Mean nearest-neighbour distance and electronic permittivity of 12 crystals of three elements, from PBE calculations in the unnamed code.

```
crystal	mean nearest-neighbour distance (Å)	electronic relative permittivity
AlB5N6 (P31m)	1.596	4.67
Si3Ge3N8 (P-6)	1.776	4.73
ZnGeN2 (P2_1/c)	1.911	5.97
HfTi3O8 (P-4m2)	1.937	7.24
Zr3HfO8 (P-4m2)	2.075	5.38
MgZn2O3 (P-3m1)	2.144	4.58
Al3BP4 (P-43m)	2.178	9.25
CaMg2N2 (P-3m1)	2.228	5.84
CaCdF4 (P4/mmm)	2.380	2.53
Zn2SeS (P3m1)	2.398	6.58
Ag3SbS3 (R3c)	2.447	8.63
CsCu2Br3 (Cmcm)	2.680	3.51
```

No clear link between electronic permittivity and mean nearest-neighbour distance appears here.